## Crystals of space group Imm2: volume per atom, density and formation energy

The volume per atom, density and formation energy shown for these 6 crystals of space group Imm2 come from PBEsol calculations run in GPAW 26.7.0. The column of mean atomic mass is taken from the formula of each crystal.

```
crystal	volume per atom (Å³)	density (g/cm³)	mean atomic mass (u)	formation energy (eV/atom)
Sc2GeSeS3	20.6	3.9	48.2	-1.36
GeC3	8.6	5.2	27.2	0.67
In4Cu4Se5S3	22.8	5.5	75.3	-0.45
Ga3Bi2As	28.5	6.8	117.0	-0.06
GeBi2Te2Se2	30.0	7.2	129.1	-0.13
ZrHf2TiVN5	10.6	9.7	61.7	-1.71
```

GeBi2Te2Se2 has the largest volume per atom in the table (30.0 Å³). The smallest belongs to GeC3 (8.6 Å³). Crystals with a higher mean atomic mass tend to have a larger volume per atom, though not in every case.

ZrHf2TiVN5 runs against this: its mean atomic mass is higher than that of Sc2GeSeS3 (61.7 u against 48.2 u), yet its volume per atom is smaller (10.6 Å³ against 20.6 Å³). Averaged over the 3 crystals that contain selenium, the volume per atom is 24.5 Å³, against 15.9 Å³ for the rest.